### Crystals of space group Fd-3m: Young's modulus and bulk modulus

The table below holds Young's modulus and bulk modulus for 7 crystals of space group Fd-3m. All values were calculated with r2SCAN using VASP.

```
crystal,Young's modulus (GPa),bulk modulus (GPa)
TiO2,193.93,117
MnO2,185.91,116
SnO2,147.48,96
WS2,134.87,84
TiS2,84.25,54
HfS2,81.57,49
ZrS2,73.58,44
```

TiO2 has the highest bulk modulus in the table, 117 GPa. ZrS2 has the lowest, 44 GPa. The order of the crystals is the same whether sorted by bulk modulus or by Young's modulus. Bulk modulus along the group: TiS2 54 GPa, ZrS2 44 GPa, HfS2 49 GPa. Not monotonic.